The table below lists the formation energy and product of resistivity and mean free path of 8 crystals that contain titanium, all calculated with PBEsol in the unnamed code.

```
crystal             formation energy (eV/atom)  resistivity × mean free path (×10⁻¹⁶ Ω m²)
TiIr3 (Cu3Au type)                       -0.73                                         7.6
TiAgPt2 (P-6m2)                          -0.43                                         8.1
TiAlW2 (P4/mmm)                           0.05                                         9.9
TiAl5 (C2/m)                             -0.15                                        10.1
TiVSiGe (Cmm2)                           -0.41                                        10.6
Ti2CuRh (P4mm)                           -0.37                                        11.7
Ti3CN (R3m)                              -1.24                                        14.0
TiSb2 (I4/mcm)                           -0.47                                        69.3
```

The product of resistivity and mean free path spans from 7.6 ×10⁻¹⁶ Ω m² for TiIr3 up to 69.3 ×10⁻¹⁶ Ω m² for TiSb2. There is no obvious connection between the formation energy and the product of resistivity and mean free path across these crystals.